Crystals of space group P3m1 that contain selenium, computed lattice parameter a, density and minimum direct gap

Calculated values of lattice parameter a, density and minimum direct gap for 12 crystals of space group P3m1 that contain selenium follow. Method: LDA. Program: CP2K 2026.2. The mean atomic mass requires no calculation beyond the formula.

```
crystal      a (Å)  mean atomic mass (u)  density (g/cm³)  minimum direct gap (eV)
Mg3Te2Se     4.420                    68            3.687                      1.6
MgCdTeSe     4.399                    86            4.750                      0.7
ZnCdTeSe     4.256                    96            5.819                      0.6
Mg4TeSeS2    4.187                    46            2.971                      1.1
MgZn2Se3     4.017                    65            4.697                      1.4
In8Se7S      3.965                    94            5.611                      0.2
Ga6In2TeSe7  3.827                    83            5.401                      0.4
Ga2In2Se3S   3.797                    80            5.258                      0.3
Sn2Se3S      3.765                    84            5.878                      0.8
Ga8Se7S      3.706                    71            5.088                      0.7
Al8Se7S      3.679                    50            3.523                      2.0
Ga2SeS       3.636                    63            4.703                      1.1
```

Where the mean atomic mass is higher, the density is usually higher too. One case against the trend: for Mg3Te2Se the mean atomic mass is 68 u and the density is 3.687 g/cm³, for Ga2SeS the mean atomic mass is 63 u and the density is 4.703 g/cm³. The higher mean atomic mass here comes with the lower density. Volume per atom 30.56 Å³ for Mg3Te2Se, 22.11 Å³ for Ga2SeS. This difference accounts for the lower density of Mg3Te2Se, whose atoms are heavier. The same holds for MgCdTeSe against Ga6In2TeSe7: mean atomic mass 86 u against 83 u, hence higher for MgCdTeSe, while the density of MgCdTeSe (4.750 g/cm³) is lower than the 5.401 g/cm³ of Ga6In2TeSe7. MgCdTeSe is the less dense of the two although its atoms are heavier. The reason is the volume per atom: 30.00 Å³ for MgCdTeSe against 25.52 Å³ for Ga6In2TeSe7. Of all entries, Sn2Se3S shows the highest density (5.878 g/cm³) and Mg4TeSeS2 the lowest density (2.971 g/cm³).

Calculated volumes at LDA are usually a little below measured ones, so densities come out a little high.